# Lattice parameter a and density computed for crystals of space group Pmc2_1

Table 1 gives calculated values of lattice parameter a and density for 10 crystals of space group Pmc2_1. The calculations used optB88-vdW and were run in CP2K 2026.2. The column of mean atomic masses is derived from the formulas, not from the calculations.

| crystal | a (Å) | mean atomic mass (u) | density (g/cm³) |
|---|---|---|---|
| PdPtGe2 | 3.7319 | 111.69 | 10.757 |
| WMoP2I2 | 3.5320 | 99.26 | 6.935 |
| PdPtSi2 | 3.5886 | 89.42 | 9.569 |
| AuBS2 | 3.0664 | 67.97 | 5.568 |
| PdRuGe2 | 3.3156 | 88.19 | 9.031 |
| TiMoSi2 | 3.8834 | 50.00 | 5.673 |
| Ge2SeS | 3.8280 | 64.07 | 4.441 |
| ReMoP2I2 | 3.5221 | 99.65 | 6.967 |
| AgBS2 | 3.1546 | 45.70 | 3.828 |
| PdIrGe2 | 3.7239 | 110.97 | 11.028 |

Where the mean atomic mass is higher, the density is usually higher as well. The trend does not hold for WMoP2I2 relative to PdRuGe2. The mean atomic mass is higher for WMoP2I2 (99.26 u) than for PdRuGe2 (88.19 u). The density of WMoP2I2 (6.935 g/cm³) is nonetheless lower than that of PdRuGe2 (9.031 g/cm³). Density equals mean atomic mass divided by volume per atom. For WMoP2I2 the volume per atom is 23.77 Å³, compared with 16.21 Å³ for PdRuGe2. This larger volume outweighs the heavier atoms of WMoP2I2. WMoP2I2 is therefore the less dense crystal. The tendency also fails for ReMoP2I2 and PdPtSi2. Of the two, ReMoP2I2 has the higher mean atomic mass, at 99.65 u, while PdPtSi2 has 89.42 u. The density of ReMoP2I2, at 6.967 g/cm³, is lower than that of PdPtSi2, at 9.569 g/cm³. The atoms of ReMoP2I2 are heavier, yet it is the less dense of the two. They take up more room, with a volume per atom of 23.75 Å³ against 15.52 Å³ for PdPtSi2. This accounts for the difference, since density is mean atomic mass over volume per atom. The 4 crystals that contain palladium have a mean density of 10.096 g/cm³. The remaining crystals average 5.569 g/cm³. The density ranges from 3.828 g/cm³ for AgBS2 to 11.028 g/cm³ for PdIrGe2.